All the values in the table below come from calculations, not measurements: PET-OMat-S in UPET 0.3.1 was used to work out the formation energy, volume per atom and Young's modulus of 8 crystals of space group Pmm2 that contain arsenic.

| crystal | formation energy (eV/atom) | volume per atom (Å³) | Young's modulus (GPa) |
|---|---|---|---|
| TaNb3Sb2As2 | -0.32 | 19.719 | 181 |
| Al5GaAs5P | -0.48 | 23.105 | 102 |
| Al5InAs4P2 | -0.46 | 23.485 | 98 |
| GaInAsP | -0.28 | 25.065 | 85 |
| AlGa3SbAs3 | -0.30 | 25.185 | 89 |
| Al2In4As3P3 | -0.32 | 25.843 | 82 |
| AlIn5As4P2 | -0.27 | 27.399 | 74 |
| AlGaInSbAs2 | -0.24 | 27.724 | 73 |

The largest volume per atom in this table is that of AlGaInSbAs2, 27.724 Å³, while the smallest is that of TaNb3Sb2As2, 19.719 Å³. The Young's modulus and the volume per atom tend to move in opposite directions in this table, although not without exception. Compare AlGa3SbAs3 with GaInAsP. Although AlGa3SbAs3 has the higher Young's modulus of the two (89 GPa and 85 GPa), its volume per atom of 25.185 Å³ is larger than the 25.065 Å³ of GaInAsP.